Calculations with PET-OMat-S in UPET 0.3.1 supplied the Young's modulus, volume per atom and elastic constant C11 shown here for 15 crystals that contain antimony. Unlike the other columns, the mean atomic mass comes directly from the formula, not from calculation.

\begin{tabular}{lrrrr}
\hline
crystal & Young's modulus (GPa) & volume per atom (Å³) & C11 (GPa) & mean atomic mass (u) \\
\hline
Li6CoSb2 (P-62m) & 37.3 & 17.9 & 61.96 & 38 \\
ScIn4SbAs5N (P3m1) & 26.4 & 28.1 & 59.06 & 85 \\
AlGa3Sb2As2 (P3m1) & 75.7 & 27.0 & 92.52 & 79 \\
In5SbAs4 (I-4m2) & 60.2 & 31.0 & 80.84 & 100 \\
Al4GaInSb6 (P3m1) & 64.3 & 31.2 & 82.70 & 85 \\
Cu3SbTe4 (Pm-3m) & 55.8 & 23.8 & 131.32 & 103 \\
CuPd2Sb (P3m1) & 64.1 & 17.4 & 104.41 & 100 \\
ScMn2Sb2 (P-3m1) & 41.0 & 22.6 & 70.15 & 80 \\
Li2TaSbO6 (P4/m) & 241.7 & 11.5 & 244.01 & 41 \\
Al2In2SbAs3 (R3m) & 66.1 & 28.0 & 87.02 & 79 \\
AlHgSbS (R3m) & 55.4 & 28.7 & 71.60 & 95 \\
BaHfBiSb (R3m) & 61.7 & 33.5 & 73.81 & 162 \\
Al2Ga3Sb2P3 (R3m) & 85.2 & 24.4 & 106.05 & 60 \\
Ga4Sb3As (P-43m) & 74.1 & 28.4 & 74.93 & 90 \\
CrFeSb2 (P-3m1) & 140.1 & 18.8 & 132.30 & 88 \\
\hline
\end{tabular}

In general, a higher Young's modulus goes with a higher elastic constant C11 in this table. Ga4Sb3As and Cu3SbTe4 run against this tendency: Ga4Sb3As has the higher Young's modulus of the two (74.1 GPa against 55.8 GPa), yet its elastic constant C11 is lower (74.93 GPa against 131.32 GPa).